# Table of elastic constant C11, density, formation energy and elastic constant C12 for crystals of two elements

In this exercise we look at 8 crystals of two elements. Their elastic constant C11, density, formation energy and elastic constant C12 were calculated with PET-OMAD-S, using UPET, and are listed in the table.

```
crystal	structure	C11 (GPa)	density (g/cm³)	formation energy (eV/atom)	C12 (GPa)
NaAg2	cubic Laves	78	6.555	-0.045	43.85
GaAs	wurtzite	118	5.288	-0.307	47.30
Cu2S	Pn-3m	69	4.569	-0.021	78.18
TiRu	CsCl type	396	8.767	-0.748	110.91
Ge3N4	Fd-3m	359	6.537	-0.151	148.99
VN	rock salt	627	6.395	-1.202	168.47
TiIr3	I4/mmm	471	18.370	-0.600	231.31
CuRe	P4/mmm	404	15.806	0.361	284.30
```

Looking at the elastic constant C11 column, the highest value belongs to VN (627 GPa) and the lowest to Cu2S (69 GPa). On the whole, the elastic constant C12 is higher where the elastic constant C11 is higher. VN goes against this tendency. Its elastic constant C11 is higher than that of CuRe (627 GPa against 404 GPa), yet its elastic constant C12, 168.47 GPa, is lower than the 284.30 GPa of CuRe.